# Ionisation energy and electron affinity for a set of films that contain rubidium

The table below lists the ionisation energy and electron affinity of 6 films that contain rubidium, calculated with LDA in VASP. Structures used here had been relaxed beforehand with PBE.

\begin{tabular}{lrrrr}
\hline
crystal & crystal structure & film & ionisation energy (eV) & electron affinity (eV) \\
\hline
Rb3As(0001) & P6\_3/mmc & 5.4 Å & 2.239 & 2.188 \\
CsRbI2(11-20) & – & 11 Å, Rb at the surface & 5.426 & 2.196 \\
Cs2RbKI4(11-20) & – & 11 Å, K at the surface & 5.483 & 2.262 \\
Cs2RbTlI4(11-20) & – & 11 Å, Tl at the surface & 5.567 & 2.227 \\
Cs2RbNaI4(11-20) & – & 11 Å, Na at the surface & 5.591 & 2.457 \\
Rb2SnBr6(111) & Fm-3m & 6.4 Å & 6.626 & 5.037 \\
\hline
\end{tabular}

By and large, electron affinity increases along with ionisation energy across these crystals. Compare Cs2RbTlI4(11-20) with Cs2RbKI4(11-20). The ionisation energy of Cs2RbTlI4(11-20) is higher (5.567 eV against 5.483 eV), yet its electron affinity (2.227 eV) is smaller than that of Cs2RbKI4(11-20) (2.262 eV). At the top of the ionisation energy range sits Rb2SnBr6(111) with 6.626 eV. At the bottom is Rb3As(0001) with 2.239 eV.